Using PBEsol in the unnamed code, the surface energy, work function, mean nearest-neighbour distance and band gap were calculated for 19 films that contain indium, and the results are tabulated below.

| crystal | crystal structure | film | surface energy (J/m²) | work function (eV) | mean nearest-neighbour distance (Å) | band gap (eV) |
|---|---|---|---|---|---|---|
| Nb8In(100) | I4/mmm | 9.8 Å | 2.7 | 4.0 | 2.7203 | 0.0 |
| Li4InAg2Bi(11-20) | R3m | 4.6 Å | 0.7 | 3.5 | 2.7226 | 0.0 |
| InN(110) | rock salt | 8.2 Å | 1.7 | 4.5 | 2.2571 | 0.0 |
| In4Te3(10-11) | R-3m | 11.1 Å | 0.4 | 4.2 | 2.9847 | 0.0 |
| La2InNi2(100) | P4/mbm | 7.5 Å | 1.2 | 2.7 | 2.5744 | 0.0 |
| InSb(100) | I-4m2 | 5.8 Å | 0.3 | 4.4 | 3.0410 | 0.0 |
| InAuSn(0001) | R-3m | 7.6 Å | 0.5 | 4.3 | 2.8318 | 0.0 |
| Ti2In5(100) | P4/mbm | 5.0 Å | 1.3 | 3.9 | 2.8518 | 0.0 |
| InPb4Te5(110) | I4/mmm | 12.8 Å | 0.2 | 4.2 | 3.0392 | 0.0 |
| InBiSbAs(11-20) | R3m | 4.1 Å | 0.3 | 4.2 | 2.7529 | 0.0 |
| InNi3(0001) | P6_3/mmc | 6.2 Å | 1.8 | 4.8 | 2.5119 | 0.0 |
| In4CuAg(110) | Cmme | 4.7 Å | 0.7 | 4.3 | 2.7014 | 0.0 |
| Sc4InN5(100) | C2/m | 4.6 Å | 3.4 | 3.7 | 1.9988 | 0.0 |
| ScGaIn2N4(11-20) | R-3m | 6.4 Å | 1.8 | 4.7 | 2.0566 | 0.0 |
| AlIn2BN4(100) | I-4 | 4.6 Å | 1.7 | 4.2 | 1.7515 | 0.0 |
| LaInCu2(110) | Heusler | 4.8 Å | 1.0 | 2.8 | 2.6889 | 0.0 |
| In2Ag(100) | I4/mcm | 10.2 Å | 0.8 | 3.9 | 2.8314 | 0.0 |
| GaIn(110) | CsCl type | 7.5 Å | 0.4 | 4.1 | 3.0330 | 0.0 |
| RbIn2Au4(101) | I4/mcm | 15.1 Å | 0.7 | 3.5 | 2.8259 | 0.0 |

Of all the entries, Sc4InN5(100) has the highest surface energy, at 3.4 J/m². The lowest surface energy, 0.2 J/m², is found for InPb4Te5(110). As a tendency, a larger mean nearest-neighbour distance goes with a lower surface energy. Compare Ti2In5(100) with Li4InAg2Bi(11-20): the mean nearest-neighbour distance is 2.8518 Å against 2.7226 Å, so larger for Ti2In5(100), while the surface energy of Ti2In5(100) is higher, 1.3 J/m² against 0.7 J/m². Averaged over the 4 crystals that contain nitrogen, the surface energy is 2.1 J/m². The remaining crystals average 0.9 J/m².